## Calculated electron affinity and band gap of films that contain tellurium

For 7 films that contain tellurium, the electron affinity and band gap were calculated with CP2K 2026.2 at the PBE level. The results are given in the table. The geometries used were obtained from a preceding relaxation with PBEsol.

| crystal | crystal structure | film | electron affinity (eV) | band gap (eV) |
|---|---|---|---|---|
| BaLiTeF(100) | P4/nmm | 6.7 Å | 2.204 | 1.610 |
| YAgTe2(100) | P-42_1m | 17.3 Å | 4.504 | 0.676 |
| ZnCd2Te2S(11-20) | P3m1 | 6.5 Å | 3.602 | 1.716 |
| TlBiTe2(11-20) | R-3m | 9.0 Å | 3.785 | 0.615 |
| MgZn2Te2Se(010) | Imm2 | 6.4 Å | 3.697 | 1.499 |
| CaMgTe2(11-20) | P3m1 | 7.1 Å | 2.365 | 2.254 |
| MnCdTeSe(11-20) | R3m | 4.4 Å | 3.815 | 0.848 |

The largest band gap in the table is found for CaMgTe2(11-20) (2.254 eV), and the smallest for TlBiTe2(11-20) (0.615 eV). A larger electron affinity is, in most cases, accompanied by a smaller band gap. YAgTe2(100) goes against this: its electron affinity is larger than that of TlBiTe2(11-20) (4.504 eV against 3.785 eV), yet its band gap is larger (0.676 eV against 0.615 eV).